# Computed values of density, elastic constant C33 and shear modulus for crystals that contain gallium

The table lists the density, elastic constant C33 and shear modulus of 11 crystals that contain gallium, calculated with PET-OMAD-S in UPET 0.3.1.

| crystal | density (g/cm³) | C33 (GPa) | shear modulus (GPa) |
|---|---|---|---|
| GaAuO2 (R-3m) | 10.4 | 437.13 | 61.3 |
| TiGa3 (I4/mmm) | 7.0 | 197.03 | 68.0 |
| Ga2BP3 (I-4m2) | 4.0 | 176.77 | 61.2 |
| Ga3SbPN (P3m1) | 5.4 | 152.38 | 25.0 |
| Ga3InAsP3 (P3m1) | 4.6 | 150.30 | 37.4 |
| AlGa3SbP3 (R3m) | 4.2 | 138.87 | 39.6 |
| Ga3SbAsP (P3m1) | 5.1 | 127.94 | 34.4 |
| AlGa2Sb2P (P3m1) | 4.7 | 114.95 | 28.9 |
| GaCuSe2 (I-42d) | 5.6 | 88.38 | 27.5 |
| Li2AlGa2As (P3m1) | 4.0 | 82.74 | 25.1 |
| GaIn3Sb4 (R3m) | 5.7 | 80.39 | 21.0 |

The values show no systematic dependence of the elastic constant C33 on the density. The 6 crystals in the table that contain phosphorus differ in mean density from the others: 4.7 g/cm³ compared with 6.5 g/cm³.